**Computed densities of states near the Fermi level for a set of crystals of three elements**

This entry collects densities of states near the Fermi level for 10 crystals of three elements. The values come from PBE calculations carried out in CP2K 2026.2. All structures used here had previously been relaxed with PBEsol. Mean atomic masses are taken from the chemical formula rather than from the calculations.

```
crystal,structure,DOS within 0.2 eV of the Fermi level (states/eV per atom),mean atomic mass (u)
WSO6,P4/mmm,0.48,38.99
SrNbO3,cubic perovskite,0.23,45.70
CrRu3N4,P-6m2,0.67,51.40
ZrNb2N3,P-3m1,0.40,53.18
BaCa3O,Pm-3m,0.62,54.71
HfTiSi4,Amm2,0.22,56.45
YAlPd,P-62m,0.68,74.10
AlCd2Ni,Pm,0.42,77.62
CaZn2Sb2,P-3m1,0.04,82.87
Zn2Cd3Pt3,Pmm2,0.40,131.65
```

In this table there is no clear relation between the density of states near the Fermi level and the mean atomic mass. The density of states near the Fermi level is highest for YAlPd, at 0.68 states/eV per atom, and lowest for CaZn2Sb2, at 0.04 states/eV per atom.